For 14 crystals of space group R-3m that contain arsenic I calculated the elastic constant C33 and shear modulus with PBEsol, using the unnamed code. The results are in the table below.

| crystal | C33 (GPa) | shear modulus (GPa) |
|---|---|---|
| Sc2AsO | 214 | 67.31 |
| Sc2AsS | 160 | 64.30 |
| Sc2AsSe | 141 | 56.95 |
| KAsO2 | 164 | 50.31 |
| Al2AsP | 150 | 48.64 |
| BaHfAs2 | 133 | 40.14 |
| In2AsP | 107 | 32.28 |
| LiAsSe2 | 70 | 32.26 |
| MgSn2As2 | 73 | 28.99 |
| NaAsSe2 | 66 | 27.54 |
| Ca6As3P | 70 | 17.28 |
| Na4HgAs2 | 56 | 10.68 |
| Pb6As3P | 64 | 10.56 |
| K4CdAs2 | 38 | 7.80 |

I see a general tendency for a higher shear modulus to go with a higher elastic constant C33. One exception is Sc2AsS: its shear modulus is higher than that of KAsO2 (64.30 GPa against 50.31 GPa), yet its elastic constant C33 is lower (160 GPa against 164 GPa). For the crystals that contain scandium, 3 in all, the shear modulus averages 62.85 GPa. For the remaining ones it averages 27.86 GPa.